**Band gaps of crystals of three elements**

For 9 crystals of three elements I give here the band gaps. The values come from my own calculations with PBE, run in VASP. The mean atomic mass in the table is not a result of the calculations. It follows directly from the formula.

```
crystal                    band gap (eV)  mean atomic mass (u)
Na4HF3 (Pm-3m)                      5.15                    19
ZrSi3O8 (P-4m2)                     4.66                    25
HfSi3O8 (P-4m2)                     4.66                    33
ScAl2N3 (Immm)                      1.50                    23
Zn4Se3S (P-43m)                     1.32                    66
ZnBe2O3 (Cmmm)                      0.37                    22
Zr2BN3 (Amm2)                       0.00                    39
TlRuS3 (cubic perovskite)           0.00                    80
Cs3KSb (P4mm)                       0.00                   112
```

I see a general tendency for the band gap to be smaller in crystals whose mean atomic mass is higher. The band gap of HfSi3O8 is larger than that of ZnBe2O3 (4.66 eV against 0.37 eV), even though HfSi3O8 has the higher mean atomic mass (33 u against 22 u). I compared the 3 crystals that contain oxygen with the remainder. Their mean band gap is 3.23 eV, that of the others 1.33 eV.